Using SIESTA 5.4.2 with LDA, we calculated the band gap and volume per atom of 13 crystals of space group Pmc2_1, and the results are collected in the table.

| crystal | band gap (eV) | volume per atom (Å³) |
|---|---|---|
| PdPtGe2 | 0.000 | 15.86 |
| GaInSbN | 0.000 | 20.69 |
| TiVO4 | 0.000 | 15.17 |
| GaNi2Bi | 0.000 | 15.53 |
| TaIrSi2 | 0.000 | 14.10 |
| GaInSbP | 0.344 | 26.27 |
| AlIn3N4 | 0.565 | 13.84 |
| W2TeSe3 | 0.787 | 20.94 |
| Cu2BrCl | 1.045 | 19.60 |
| AgHS | 1.170 | 15.61 |
| MgCdTe2 | 1.587 | 33.04 |
| InAlN2 | 1.618 | 12.48 |
| CdTiO3 | 2.242 | 10.65 |

For PdPtGe2 and AgHS, the volume per atom hardly differs (15.86 Å³ against 15.61 Å³), while the band gap does (0.000 eV against 1.170 eV). Here, volume per atom and band gap show no consistent connection. Mean band gap: 0.115 eV for the 3 crystals that contain gallium, 0.901 eV for the others.